Using PBEsol within PySCF, we calculated the ionisation energy, minimum direct gap and electron affinity of 17 films that contain tellurium. The results are collected in the table.

| crystal | crystal structure | film | ionisation energy (eV) | minimum direct gap (eV) | electron affinity (eV) |
|---|---|---|---|---|---|
| AgInTe2(11-20) | P3m1 | 4.6 Å | 5.3 | 1.68 | 3.664 |
| Al2TeC(11-20) | R3m | 3.6 Å | 5.0 | 1.56 | 3.565 |
| Cs2RbIn3Te6(101) | – | 8 Å, Cs at the surface | 4.3 | 1.47 | 3.079 |
| RbInTe2(101) | – | 8 Å, Rb at the surface | 4.6 | 1.44 | 3.292 |
| Cd5Te4Se(11-20) | R3m | 9.1 Å | 5.3 | 1.44 | 3.848 |
| RbK2In3Te6(101) | – | 8 Å, K at the surface | 4.8 | 1.42 | 3.433 |
| SnPbTeS(11-20) | R3m | 4.3 Å | 4.6 | 1.33 | 3.497 |
| RbIn3Au2Te6(101) | – | 8 Å, Au at the surface | 5.1 | 1.30 | 3.983 |
| Pb2TeSe(11-20) | R-3m | 4.4 Å | 4.6 | 1.25 | 3.412 |
| BaTe(110) | rock salt | 19.7 Å | 3.4 | 1.22 | 2.269 |
| In2TeS(100) | Pmn2_1 | 8.4 Å | 5.3 | 1.17 | 4.429 |
| Sb4Te3S3(010) | Cm | 8.2 Å | 4.9 | 0.98 | 4.078 |
| Ge2TeS(11-20) | R3m | 4.0 Å | 5.1 | 0.98 | 4.145 |
| HgTe(11-20) | wurtzite | 11.5 Å | 4.9 | 0.86 | 4.027 |
| InAuTe2(11-20) | P3m1 | 6.8 Å | 4.8 | 0.62 | 4.183 |
| GeSnTeS(11-20) | R3m | 6.2 Å | 4.5 | 0.47 | 4.102 |
| Ge2Sb2Te5(110) | P-1 | 10.1 Å | 4.7 | 0.27 | 4.504 |

The minimum direct gap generally runs counter to the electron affinity, being smaller in crystals whose electron affinity is larger. This tendency is not without exceptions. Although AgInTe2(11-20) has the larger electron affinity (3.664 eV against 2.269 eV for BaTe(110)), its minimum direct gap of 1.68 eV is larger than that of BaTe(110), 1.22 eV. The largest minimum direct gap in the table, 1.68 eV, belongs to AgInTe2(11-20), and the smallest, 0.27 eV, to Ge2Sb2Te5(110). For the 3 entries that contain germanium, the mean minimum direct gap amounts to 0.57 eV, as against 1.27 eV for the rest. In2TeS(100) and Ge2Sb2Te5(110) are almost identical in electron affinity, with 4.429 eV and 4.504 eV, but differ markedly in minimum direct gap: 1.17 eV against 0.27 eV.